Point defects in crystals that contain sulfur: calculated change in volume per atom and maximum gap near the Fermi level

Using VASP with PBE+D3(BJ), we calculated the change in volume per atom and maximum gap near the Fermi level of 8 point defects in crystals that contain sulfur, and the results are collected in the table.

```
crystal,crystal structure,defect,change in volume (%),max. gap near the Fermi level (eV)
Mo4Se7S,P3m1,"P-doped, cell of 36 atoms",-1.217,0.2
Mo4SeS7,Pm,14.3% As,0.066,0.4
TiSnS4,P-3m1,"N-doped, −0.8% biaxial strain in the (0001) plane, cell of 24 atoms",-2.624,0.5
WMoSe2S2,P-6m2,"P-doped, cell of 24 atoms",-0.898,0.5
W2SeS3,P3m1,"Ta-doped, cell of 24 atoms",0.572,0.6
W3MoSe7S,P3m1,"Re-doped, cell of 36 atoms",-0.747,0.6
ZrS2,CdI2 type,"Bi-doped, cell of 27 atoms",1.199,0.8
SiS2,Ibam,"Se-doped, cell of 36 atoms",0.708,2.5
```

As a rule, though not always, the entries with a larger change in volume per atom also show a larger maximum gap near the Fermi level. Mo4SeS7 with 14.3% As and N-doped TiSnS4 run against this tendency: Mo4SeS7 with 14.3% As has the larger change in volume per atom of the two (0.066 % against -2.624 %), yet its maximum gap near the Fermi level is smaller (0.4 eV against 0.5 eV). Values of change in volume per atom range from -2.624 % for N-doped TiSnS4 up to 1.199 % for Bi-doped ZrS2.